Crystals of space group P4/mmm: mean nearest-neighbour distance and density

For 12 crystals of space group P4/mmm we calculated the mean nearest-neighbour distance and density with SevenNet-0, using SevenNet, and the results are collected in the following table. The mean atomic mass simply follows from each formula and does not come from the calculations.

| crystal | mean nearest-neighbour distance (Å) | mean atomic mass (u) | density (g/cm³) |
|---|---|---|---|
| InH2F | 1.956 | 34.0 | 3.6 |
| Mn6AlSnC2 | 2.077 | 49.9 | 7.3 |
| BaLaCo2O6 | 2.109 | 49.0 | 6.7 |
| TiNbSn2O6 | 2.142 | 47.4 | 6.0 |
| Mg2HfNbO6 | 2.159 | 41.6 | 5.2 |
| KHf2AlO6 | 2.177 | 51.9 | 6.4 |
| NbSn2SbO6 | 2.220 | 54.8 | 6.3 |
| BaCaSn2O6 | 2.221 | 51.1 | 6.0 |
| HfSn3O6 | 2.224 | 63.1 | 7.4 |
| Ba2LaNbO6 | 2.297 | 60.2 | 5.9 |
| V2CrFe | 2.478 | 52.4 | 7.3 |
| MnAl2Ru | 2.586 | 52.5 | 6.5 |

- MnAl2Ru has the largest mean nearest-neighbour distance here, 2.586 Å, while InH2F has the smallest mean nearest-neighbour distance, 1.956 Å.
- The mean atomic mass and the mean nearest-neighbour distance mostly rise together here.
- The tendency does not hold everywhere. Compare Mn6AlSnC2 and Mg2HfNbO6: the mean atomic mass is 49.9 u for Mn6AlSnC2 and 41.6 u for Mg2HfNbO6, while the mean nearest-neighbour distance is 2.077 Å for Mn6AlSnC2 and 2.159 Å for Mg2HfNbO6, so the mean nearest-neighbour distance of Mn6AlSnC2 is smaller.